This table holds the change in volume per atom and substitution energy of 7 point defects in crystals that contain tin. All values were computed in MACE at the MACE-MPA-0 level.

| crystal | crystal structure | defect | change in volume (%) | substitution energy (eV) |
|---|---|---|---|---|
| Si5SnC6 | P3m1 | In-doped, cell of 36 atoms | 2.692 | 2.7 |
| Mg2SnS4 | Pnma | Na-doped, cell of 28 atoms | 2.353 | 1.5 |
| Sn2SeS3 | Imm2 | P-doped, cell of 24 atoms | 0.930 | 1.7 |
| Ag2HgSnSe2S2 | C2 | As-doped, cell of 32 atoms | 0.567 | 0.8 |
| SnSiO4 | Cmmm | Zr-doped, +2% biaxial strain in the (001) plane, cell of 24 atoms | 0.134 | -4.6 |
| Ge3Sn3N8 | P-6 | Sb-doped, cell of 28 atoms | -0.419 | 1.1 |
| SiGe3Sn2 | P3m1 | Al-doped, cell of 36 atoms | -1.250 | -0.1 |

- Crystals with a higher substitution energy mostly have a larger change in volume per atom as well, though not in every case.
- This does not hold for P-doped Sn2SeS3 against Na-doped Mg2SnS4. With 1.7 eV its substitution energy is higher than the 1.5 eV of Na-doped Mg2SnS4, but its change in volume per atom is smaller: 0.930 % compared with 2.353 %.
- The substitution energy is highest for In-doped Si5SnC6 (2.7 eV) and lowest for Zr-doped SnSiO4 (-4.6 eV).

For these energies, the defects are taken as neutral and the atoms are exchanged with the pure elements.